SevenNet-l3i5 calculations in SevenNet give the elastic constant C11, maximum zone-centre phonon frequency without LO shift and elastic constant C12 of the 6 crystals of space group R3 listed here. These results say nothing about whether every crystal listed can be made. Some of them exist only on paper.

```json
[
  {"crystal": "Al5GaN6", "C11 (GPa)": 352.04, "max. phonon at Γ, no LO shift (cm⁻¹)": 715.8, "C12 (GPa)": 132},
  {"crystal": "SiGeSn2O6", "C11 (GPa)": 174.36, "max. phonon at Γ, no LO shift (cm⁻¹)": 708.2, "C12 (GPa)": 55},
  {"crystal": "Al2RuBiO6", "C11 (GPa)": 302.00, "max. phonon at Γ, no LO shift (cm⁻¹)": 644.6, "C12 (GPa)": 150},
  {"crystal": "ScFe2RuO6", "C11 (GPa)": 248.78, "max. phonon at Γ, no LO shift (cm⁻¹)": 599.2, "C12 (GPa)": 157},
  {"crystal": "FeRuBi2O6", "C11 (GPa)": 193.04, "max. phonon at Γ, no LO shift (cm⁻¹)": 529.4, "C12 (GPa)": 120},
  {"crystal": "Li2TaNbSe6", "C11 (GPa)": 55.13, "max. phonon at Γ, no LO shift (cm⁻¹)": 269.1, "C12 (GPa)": 23}
]
```

At 157 GPa, the elastic constant C12 of ScFe2RuO6 is the highest in the table. At 23 GPa, that of Li2TaNbSe6 is the lowest. A higher elastic constant C11 tends to go with a higher elastic constant C12.

One exception is Al5GaN6. Its elastic constant C11 is higher than that of ScFe2RuO6, 352.04 GPa against 248.78 GPa, but its elastic constant C12 is lower, 132 GPa against 157 GPa. The 3 crystals that contain ruthenium have a mean elastic constant C12 of 142 GPa, the others one of 70 GPa.